## Calculated elastic constant C33 and elastic constant C11 of crystals that contain oxygen

The following table gives elastic constant C33 and elastic constant C11 for 16 crystals that contain oxygen. Each value is a calculated one. The method is SevenNet-l3i5, and the program is SevenNet 0.13.0.

| crystal | C33 (GPa) | C11 (GPa) |
|---|---|---|
| Sr2ZrSnO6 (P4/mmm) | 292 | 262.3 |
| VPbSeO2 (P4/mmm) | 44 | 190.1 |
| Zr3Hf2O10 (R-3m) | 322 | 362.0 |
| ZrO2 (P4_2/nmc) | 230 | 329.4 |
| Ba3Hf2TaO9 (P4/mmm) | 300 | 308.9 |
| Zn2CuO3 (I4/mmm) | 212 | 258.6 |
| Sr2NbSbO6 (P4/mmm) | 229 | 253.2 |
| HfGeO4 (I4_1/amd) | 434 | 360.3 |
| TiAlBi2O6 (R3) | 136 | 180.8 |
| AlNO4 (P3_221) | 161 | 102.1 |
| Ba2CeNbO6 (P4/mmm) | 230 | 235.0 |
| Li2NbPO6 (R3) | 112 | 229.8 |
| NaLaTa2O7 (P4/mmm) | 115 | 240.4 |
| Ba3ZnP2O (P4/mmm) | 113 | 52.3 |
| Sr2ReGeO6 (P-3m1) | 158 | 117.5 |
| BaHfFe2O6 (R3) | 158 | 225.2 |

There is a trend between the elastic constant C11 and the elastic constant C33. Crystals with a higher elastic constant C11 mostly show a higher elastic constant C33. An exception is Li2NbPO6. Its elastic constant C11 of 229.8 GPa is higher than the 102.1 GPa of AlNO4. Its elastic constant C33 of 112 GPa is lower than the 161 GPa of AlNO4. Zn2CuO3 likewise goes against the tendency when set beside Ba2CeNbO6. Its elastic constant C11 of 258.6 GPa exceeds the 235.0 GPa of Ba2CeNbO6. However, the elastic constant C33 of Zn2CuO3 is lower: 212 GPa, against 230 GPa for Ba2CeNbO6. A mean elastic constant C11 of 314.1 GPa holds for the 4 crystals that contain hafnium. The other crystals have a mean elastic constant C11 of 204.3 GPa. In this table, the elastic constant C11 of Zr3Hf2O10 is the highest, at 362.0 GPa. That of Ba3ZnP2O is the lowest, at 52.3 GPa.